VASP 6.6.1 was used with PBEsol to calculate the shear modulus, volume per atom, transverse speed of sound and formation energy of 11 crystals that contain caesium. The table gives the results.

| crystal | shear modulus (GPa) | volume per atom (Å³) | transverse speed of sound (km/s) | formation energy (eV/atom) |
|---|---|---|---|---|
| CsAlSe2 (Fd-3m) | 6.35 | 38.15 | 1.4 | -0.82 |
| Cs2Cd2I5Br (I4/mmm) | 10.56 | 39.63 | 1.4 | -1.15 |
| Cs2TeBr5Cl (I4mm) | 6.32 | 35.11 | 1.2 | -1.28 |
| Cs2SnBr2Cl4 (I4/mmm) | 6.22 | 32.28 | 1.3 | -1.53 |
| CsBr (CsCl type) | 9.47 | 38.30 | 1.4 | -1.90 |
| Cs2TeBrCl5 (I4mm) | 6.27 | 32.30 | 1.3 | -1.36 |
| CsKBi2O6 (Fm-3m) | 69.30 | 15.63 | 3.1 | -1.12 |
| Cs2Sn2O3 (R-3m) | 18.22 | 25.54 | 1.9 | -1.49 |
| Cs3MgCl5 (I4/mcm) | 7.59 | 33.96 | 1.5 | -2.01 |
| Cs2CdPbBr6 (P4/mmm) | 9.89 | 36.88 | 1.4 | -1.38 |
| CsKAg4IBrCl4 (Pm) | 3.48 | 30.12 | 0.9 | -0.93 |

In shear modulus, CsKBi2O6 leads the table with 69.30 GPa. CsKAg4IBrCl4 comes last with 3.48 GPa. The transverse speed of sound tends to follow the shear modulus. It is mostly higher where the shear modulus is higher.

Check Cs2Cd2I5Br and Cs3MgCl5 for yourself. Cs2Cd2I5Br has the higher shear modulus (10.56 GPa, against 7.59 GPa for Cs3MgCl5), yet its transverse speed of sound (1.4 km/s) is lower than that of Cs3MgCl5 (1.5 km/s). 7 crystals in the table contain bromine. Their mean shear modulus is 7.46 GPa. The others average 25.36 GPa.